The table lists the Debye temperature, estimated Vickers hardness, volume per atom and Poisson's ratio of 7 crystals of three elements. All values were calculated with PET-OMAD-S in UPET 0.3.1.

```
crystal           elastic Debye temperature (K)  estimated Vickers hardness (GPa)  volume per atom (Å³)  Poisson's ratio
Al3PN2 (Imm2)                               744                              12.6                  13.1           0.2553
GeSn4C3 (P-43m)                             354                               7.8                  18.7           0.2772
Ga3P2N (P3m1)                               418                               7.4                  17.0           0.2830
GeSn4C3 (P-4m2)                             342                               7.3                  18.6           0.2903
GaIn3P4 (P-4m2)                             308                               5.0                  24.0           0.2916
AlIn3Sb4 (P-43m)                            208                               3.3                  33.1           0.2784
In3Sb2P (Imm2)                              207                               3.2                  31.2           0.3045
```

The Debye temperature and the volume per atom tend to move in opposite directions. A higher Debye temperature mostly goes with a smaller volume per atom. GeSn4C3 (P-43m) is an exception. Its Debye temperature is higher than that of GeSn4C3 (P-4m2) (354 K against 342 K). But its volume per atom is larger: 18.7 Å³ against 18.6 Å³. The volume per atom ranges from 13.1 Å³ for Al3PN2 to 33.1 Å³ for AlIn3Sb4.